# Ionisation energy and band gap of films that contain aluminium: calculated values

This table gives calculated values of the ionisation energy and band gap for 8 films that contain aluminium. The calculations used PBE and were carried out in VASP.

| crystal | crystal structure | film | ionisation energy (eV) | band gap (eV) |
|---|---|---|---|---|
| AlNO4(100) | I-4 | 9.2 Å | 7.3 | 2.69 |
| NaAlO2(010) | Pna2_1 | 10.6 Å | 5.6 | 3.03 |
| Al6GaIn2N9(11-20) | – | 10 Å, Ga at the surface | 5.5 | 1.38 |
| Ga3AlN4(010) | Cm | 4.8 Å | 5.5 | 1.35 |
| AlGaAg2O4(11-20) | P-3m1 | 4.5 Å | 5.4 | 1.18 |
| AlGa4As5(11-20) | R3m | 8.1 Å | 5.0 | 1.08 |
| ScAlGaN3(010) | C2/c | 9.3 Å | 4.2 | 1.48 |
| Sc3AlN4(11-20) | R-3m | 7.8 Å | 3.4 | 0.27 |

Among the crystals in the table, AlNO4(100) has the highest ionisation energy, at 7.3 eV, and Sc3AlN4(11-20) has the lowest ionisation energy, at 3.4 eV. Crystals with a higher ionisation energy generally have a larger band gap as well, although the relation is not strict.

Ga3AlN4(010) and ScAlGaN3(010) do not follow the tendency. The ionisation energy is 5.5 eV for Ga3AlN4(010) and 4.2 eV for ScAlGaN3(010), so higher for Ga3AlN4(010), while the band gap of Ga3AlN4(010) (1.35 eV) is smaller than that of ScAlGaN3(010) (1.48 eV). Although the ionisation energy of NaAlO2(010) (5.6 eV) is close to that of Ga3AlN4(010) (5.5 eV), the two crystals differ markedly in band gap: 3.03 eV against 1.35 eV. Among the crystals in the table, 3 contain oxygen. Their mean ionisation energy is 6.1 eV, compared with 4.7 eV for the remainder.